## Calculated density and volume per atom of crystals of space group P4/mmm that contain chlorine

Calculations with PBE, performed in VASP, provide the density and volume per atom of 11 crystals of space group P4/mmm that contain chlorine, which are shown in the table. The column for mean atomic mass comes from the chemical formula alone and not from the calculations.

```
crystal   density (g/cm³)  mean atomic mass (u)  volume per atom (Å³)
SrMgCl4             2.777                    42                  25.3
RuBrCl4             3.313                    54                  27.0
AgPbCl4             4.811                    76                  26.3
WCl2F2              5.979                    59                  16.3
CsCdCl2             4.283                    79                  30.6
Li5Cl3              1.530                    18                  19.1
Na2GaCl3            2.686                    37                  22.9
CdCl                4.412                    74                  27.8
Sc2ICl              4.515                    63                  23.2
Li2ICl              3.240                    44                  22.6
Cs2GeCl             3.975                    93                  39.0
```

Among the crystals in the table, Cs2GeCl has the largest volume per atom, at 39.0 Å³, and WCl2F2 the smallest, at 16.3 Å³. In general, the volume per atom is larger where the mean atomic mass is higher, with some exceptions. A case that does not fit is that of WCl2F2 and SrMgCl4. The mean atomic mass is 59 u for WCl2F2 and 42 u for SrMgCl4, and the volume per atom is 16.3 Å³ and 25.3 Å³, so the crystal with the higher mean atomic mass here has the smaller volume per atom. Another case that runs against the tendency involves Sc2ICl and RuBrCl4. The mean atomic mass is higher for Sc2ICl, at 63 u, than for RuBrCl4, at 54 u, whereas the volume per atom is smaller for Sc2ICl (23.2 Å³) than for RuBrCl4 (27.0 Å³).

PBE usually gives volumes slightly larger than measured ones, and so densities that are slightly too low.